Using GPAW 26.7.0 with PBEsol, we computed the shear modulus, bulk modulus and elastic constant C44 of 7 crystals of three elements. The table summarizes the results. Mean atomic mass is set by the formula alone and is not a calculated quantity.

\begin{tabular}{lrrrr}
\hline
crystal & shear modulus (GPa) & mean atomic mass (u) & bulk modulus (GPa) & C44 (GPa) \\
\hline
B2PN (R3m) & 187 & 16.65 & 223.32 & 178.9 \\
Zr3TaC4 (Pm-3m) & 193 & 62.83 & 263.45 & 174.6 \\
Sc3SnB (Pm-3m) & 74 & 52.88 & 89.23 & 64.2 \\
Li2AgGe (Heusler) & 18 & 48.59 & 53.01 & 53.0 \\
Ge2SnS3 (P3m1) & 31 & 60.02 & 51.84 & 42.7 \\
HfTeF2 (P4/mmm) & 41 & 86.02 & 87.98 & 21.6 \\
Na3AuO (Pm-3m) & 22 & 56.39 & 35.16 & 19.2 \\
\hline
\end{tabular}

On the whole, entries whose elastic constant C44 is higher also show a higher bulk modulus. Despite an elastic constant C44 of 178.9 GPa, higher than the 174.6 GPa of Zr3TaC4, B2PN has a bulk modulus of 223.32 GPa, which is lower than the 263.45 GPa of Zr3TaC4.